**Crystals of space group P2_1/m and their volume per atom, minimum optical phonon frequency and lattice parameter b**

Each of the 6 crystals of space group P2_1/m below appears with its volume per atom, minimum optical phonon frequency and lattice parameter b, computed with PBE+D3(BJ) in GPAW 26.7.0.

\begin{tabular}{lrrr}
\hline
crystal & volume per atom (Å³) & min. optical phonon at Γ (cm⁻¹) & b (Å) \\
\hline
BiSbTe2Se & 30.6 & 38 & 4.237 \\
In2SeS & 24.4 & 35 & 4.045 \\
Ga2SeS & 22.3 & 54 & 3.740 \\
Al2SeS & 23.0 & 63 & 3.671 \\
HfSeS & 23.0 & 59 & 3.664 \\
HfS3 & 19.9 & 73 & 3.580 \\
\hline
\end{tabular}

- On the whole, the minimum optical phonon frequency runs against the lattice parameter b, with a larger lattice parameter b usually accompanied by a lower minimum optical phonon frequency.
- This does not hold for BiSbTe2Se and In2SeS. The lattice parameter b of BiSbTe2Se is larger (4.237 Å against 4.045 Å), while its minimum optical phonon frequency is higher (38 cm⁻¹ against 35 cm⁻¹).
- For minimum optical phonon frequency, the extremes are HfS3 with 73 cm⁻¹ and In2SeS with 35 cm⁻¹.